### Mean nearest-neighbour distance and Fermi velocity of crystals of two elements

For 16 crystals of two elements we compute the mean nearest-neighbour distance and Fermi velocity with rev-vdW-DF2, using CP2K, and collect the results in the table below.

```
crystal            mean nearest-neighbour distance (Å)  mean Fermi velocity (×10⁵ m/s)
YCd3 (Fm-3m)                                     3.097                             8.0
LuZn (CsCl type)                                 2.999                             4.0
ScAl (CsCl type)                                 2.916                             4.4
PdPb (NiAs type)                                 2.848                             8.0
Ti2Ag (I4/mmm)                                   2.826                             3.2
Ti3Nb (I4/mmm)                                   2.783                             2.3
TiW2 (Fmmm)                                      2.725                             4.5
TiW (P2_1/m)                                     2.712                             3.3
VPt2 (Immm)                                      2.696                             4.6
GaPd (CsCl type)                                 2.691                             9.0
TaSe2 (CdI2 type)                                2.609                             5.1
Ti2Si (R-3m)                                     2.472                             2.2
SnH (P4_2/mmc)                                   2.311                             9.4
Ta2C (CdI2 type)                                 2.185                             4.2
NbC (zinc blende)                                2.098                             5.3
MoB (Cmcm)                                       2.087                             5.9
```

We find no clear connection between the Fermi velocity and the mean nearest-neighbour distance of these crystals. The 5 crystals that contain titanium have a mean Fermi velocity of 3.1 ×10⁵ m/s, the others one of 6.2 ×10⁵ m/s.